For 10 crystals of space group I4/mmm, the transverse speed of sound and shear modulus have been calculated with PBEsol, using VASP. The results are collected in the table below.

\begin{tabular}{lrr}
\hline
crystal & transverse speed of sound (km/s) & shear modulus (GPa) \\
\hline
Cs2SnBr2Cl4 & 1.259 & 6.2 \\
LaRh2Si2 & 3.328 & 86.1 \\
W2MoSi6 & 4.747 & 196.9 \\
K6SeS2 & 2.167 & 9.6 \\
LuAu2 & 1.744 & 49.7 \\
ZrTa2C3 & 4.248 & 212.8 \\
Hf2Nb2PC2N & 3.853 & 148.4 \\
Cr2Pd5Pt & 2.739 & 91.8 \\
Na3P & 2.709 & 14.8 \\
BaAu2Se2 & 1.294 & 16.4 \\
\hline
\end{tabular}

The highest transverse speed of sound in the table belongs to W2MoSi6 (4.747 km/s), the lowest to Cs2SnBr2Cl4 (1.259 km/s). In general, the higher the transverse speed of sound, the higher the shear modulus, with some exceptions. The comparison of K6SeS2 with BaAu2Se2 runs against this tendency. Although the transverse speed of sound of K6SeS2 is higher, at 2.167 km/s compared with 1.294 km/s, its shear modulus of 9.6 GPa is lower than the 16.4 GPa of BaAu2Se2.